### Table of maximum atomic spin moment, mean nearest-neighbour distance and density for crystals of two elements

The following table covers 6 crystals of two elements and gives their maximum atomic spin moment, mean nearest-neighbour distance and density as calculated with HSE06 in the unnamed code.

| crystal | structure | max. spin moment of an atom (μB) | mean nearest-neighbour distance (Å) | density (g/cm³) |
|---|---|---|---|---|
| FePt3 | P4/mmm | 3.89 | 2.739 | 18.183 |
| FePd3 | P4/mmm | 3.91 | 2.727 | 10.722 |
| FeNi3 | Cu3Au type | 3.56 | 2.517 | 8.543 |
| MnGa4 | Im-3m | 1.83 | 2.418 | 6.364 |
| AmO2 | fluorite | 4.97 | 2.327 | 11.768 |
| CrN | rock salt | 2.54 | 2.090 | 6.007 |

In general, where the mean nearest-neighbour distance is larger, the density is higher too. One exception is FeNi3 compared with AmO2. Its mean nearest-neighbour distance is larger (2.517 Å against 2.327 Å), while its density is lower (8.543 g/cm³ against 11.768 g/cm³). The mean nearest-neighbour distance ranges from 2.090 Å for CrN up to 2.739 Å for FePt3. Similar mean nearest-neighbour distances, 2.739 Å for FePt3 and 2.727 Å for FePd3, go with distinct densities, 18.183 g/cm³ and 10.722 g/cm³.